**Computed volume per atom and density, crystals that contain barium**

Entries: 12 crystals that contain barium. Columns: volume per atom and density, as calculated with LDA in VASP. Mean atomic mass comes from the formula alone, not from the calculations.

```
crystal,structure,volume per atom (Å³),mean atomic mass (u),density (g/cm³)
BaSn5,P6/mmm,28.30,121.8,7.148
BaSrMgWO6,F-43m,12.39,52.9,7.091
BaTiO3,Amm2,12.41,46.6,6.241
BaSn2,P-3m1,33.49,124.9,6.194
BaZn,CsCl type,30.75,101.4,5.473
BaTe,rock salt,40.98,132.5,5.368
BaH,P-1,25.05,69.2,4.585
BaZrS3,Pnma,23.87,64.9,4.518
BaH2,Pnma,17.28,46.4,4.464
BaMgPF,P4/nmm,20.94,52.9,4.195
RbBa3,Fm-3m,58.22,124.4,3.547
BaSr3,Cu3Au type,50.59,100.0,3.284
```

The volume per atom ranges from 12.39 Å³ for BaSrMgWO6 to 58.22 Å³ for RbBa3. The volume per atom and the mean atomic mass tend to rise together, with some exceptions. BaH2 and BaSrMgWO6 run against this: BaH2 has the larger volume per atom (17.28 Å³ against 12.39 Å³), yet its mean atomic mass is lower, 46.4 u against 52.9 u.